### Calculated electron affinity and surface energy of films that contain hafnium

Below you will find 7 films that contain hafnium. Their electron affinity and surface energy were computed with r2SCAN in the unnamed plane-wave code.

```
crystal          crystal structure    film  electron affinity (eV)  surface energy (J/m²)
HfCdO3(11-20)                  R3c   5.5 Å                    3.65                  1.275
HfGeSe(100)                 P4/nmm  11.1 Å                    4.38                  1.273
HfO2(001)                   rutile  14.6 Å                    1.63                  2.100
ZrHfO4(100)                   P2_1  15.3 Å                    3.51                  1.812
Hf2InPt2Sb(110)              I-42d   4.5 Å                    4.04                  1.694
HfTe2(001)                   Fd-3m  14.1 Å                    5.08                  0.399
Hf2N2O(100)                   C2/m   4.4 Å                    3.09                  2.049
```

The surface energy ranges from 0.399 J/m² for HfTe2(001) up to 2.100 J/m² for HfO2(001). Crystals with a larger electron affinity tend to have a lower surface energy, though not in every case. An example that breaks the pattern: Hf2InPt2Sb(110) (electron affinity 4.04 eV, surface energy 1.694 J/m²) and HfCdO3(11-20) (electron affinity 3.65 eV, surface energy 1.275 J/m²). Although the electron affinity of Hf2InPt2Sb(110) is larger, its surface energy is higher. The 4 crystals that contain oxygen have a mean surface energy of 1.809 J/m². For the others the mean is 1.122 J/m².